## Calculated density of states near the Fermi level, change in volume per atom and substitution energy of point defects in crystals that contain platinum

This section collects density of states near the Fermi level, change in volume per atom and substitution energy for 8 point defects in crystals that contain platinum. The values are results of PBEsol calculations carried out with the unnamed code.

```
crystal     crystal structure                                                             defect  DOS within 0.4 eV of the Fermi level (states/eV per atom)  change in volume (%)  substitution energy (eV)
PtMo3                   Pm-3n                                         Pd-doped, cell of 32 atoms                                                       0.98                -0.107                      0.71
Pt2Si                    P31m                                         Pd-doped, cell of 27 atoms                                                       0.19                -0.156                     -0.38
PtSn2                fluorite                                         Au-doped, cell of 24 atoms                                                       0.39                 1.342                      1.10
LiZn3CdPt3              P-4m2                                         Ag-doped, cell of 32 atoms                                                       0.34                 1.203                      1.23
PdPtSi2                P2_1/m  Cd-doped, −3% biaxial strain in the (010) plane, cell of 32 atoms                                                       0.26                 1.399                      2.99
Pt2Ge                   P-62m                                         Ni-doped, cell of 27 atoms                                                       0.25                -0.918                      0.23
LaPt2Si2                 Cmme                                         Ga-doped, cell of 30 atoms                                                       0.50                 0.673                      0.43
MgPd2Pt5               I4/mmm                                         Ni-doped, cell of 32 atoms                                                       1.02                -0.730                      0.21
```

The change in volume per atom and the substitution energy tend to rise together: a larger change in volume per atom usually comes with a higher substitution energy. Not every pair follows the rule. For Pd-doped Pt2Si the change in volume per atom is -0.156 % and for Ni-doped Pt2Ge it is -0.918 %, yet the substitution energy of Pd-doped Pt2Si (-0.38 eV) is lower than that of Ni-doped Pt2Ge (0.23 eV). At the upper end of the substitution energy column stands Cd-doped PdPtSi2 with 2.99 eV. At the lower end stands Pd-doped Pt2Si with -0.38 eV. Each defect is taken as neutral, and its energy is computed for atoms exchanged with the pure elements.